# Calculated band gaps for crystals that contain mercury

Using GPAW with HSE06@PBE, the band gaps were calculated for 13 crystals that contain mercury. The table shows the results. Structures were not relaxed with the method used here but earlier, with PBE. Unlike the other columns, the mean atomic mass is not calculated but taken from the formula.

| crystal | structure | band gap (eV) | mean atomic mass (u) |
|---|---|---|---|
| Hg2B2O5 | P-1 | 4.1 | 55.9 |
| HgCl2 | I-42d | 3.4 | 90.5 |
| Ba2HgB2O6 | R-3m | 3.2 | 53.9 |
| Ba2ZnHgO4 | P2 | 2.9 | 75.6 |
| Mg3HgS4 | Cm | 2.6 | 50.2 |
| Mg3HgO4 | Cmmm | 2.1 | 42.2 |
| ZnIn4HgO8 | F-43m | 1.9 | 60.9 |
| Zn2Cd2HgS5 | Cm | 1.8 | 71.6 |
| ZnBe2Cd4HgSe8 | Cm | 1.5 | 85.3 |
| Lu2HgS4 | spinel | 1.3 | 97.0 |
| Zn2HgTe3 | Imm2 | 1.0 | 119.0 |
| CdHgS2 | R3m | 1.0 | 94.3 |
| ZnCdHgTe3 | Imm2 | 0.8 | 126.9 |

The band gap ranges from 0.8 eV for ZnCdHgTe3 to 4.1 eV for Hg2B2O5. On the whole, the band gap is smaller where the mean atomic mass is higher. Compare HgCl2 with Mg3HgO4. The mean atomic mass of HgCl2 is higher (90.5 u against 42.2 u), while its band gap is larger (3.4 eV against 2.1 eV). A mean band gap of 1.3 eV is found for the 4 crystals that contain cadmium, and one of 2.5 eV for the others.